Below are 7 films with (11-20) faces that contain sulfur, each with its electron affinity and band gap as calculated with HSE06@PBE in GPAW. All calculations use structures relaxed beforehand with r2SCAN.

| crystal | crystal structure | film | electron affinity (eV) | band gap (eV) |
|---|---|---|---|---|
| MgCdS2(11-20) | R-3m | 7.6 Å | 4.02 | 1.85 |
| CdS(11-20) | wurtzite | 6.2 Å | 3.83 | 2.91 |
| CdZnS2(11-20) | P3m1 | 7.9 Å | 3.72 | 3.14 |
| ZnS(11-20) | wurtzite | 7.7 Å | 3.15 | 3.87 |
| KInS2(11-20) | R-3m | 7.8 Å | 2.53 | 3.37 |
| Ca3SeS2(11-20) | P-6m2 | 10.0 Å | 2.06 | 2.96 |
| Li2S(11-20) | P6_3/mmc | 9.7 Å | 1.57 | 4.20 |

Crystals with a larger band gap mostly have a smaller electron affinity. The tendency does not hold between ZnS(11-20) and Ca3SeS2(11-20): the band gap is 3.87 eV for ZnS(11-20) and 2.96 eV for Ca3SeS2(11-20), but the electron affinity is 3.15 eV for ZnS(11-20) and 2.06 eV for Ca3SeS2(11-20), so ZnS(11-20) has the larger electron affinity. For CdS(11-20) and Ca3SeS2(11-20), the electron affinity differs clearly (3.83 eV and 2.06 eV), although the band gap is nearly the same (2.91 eV and 2.96 eV).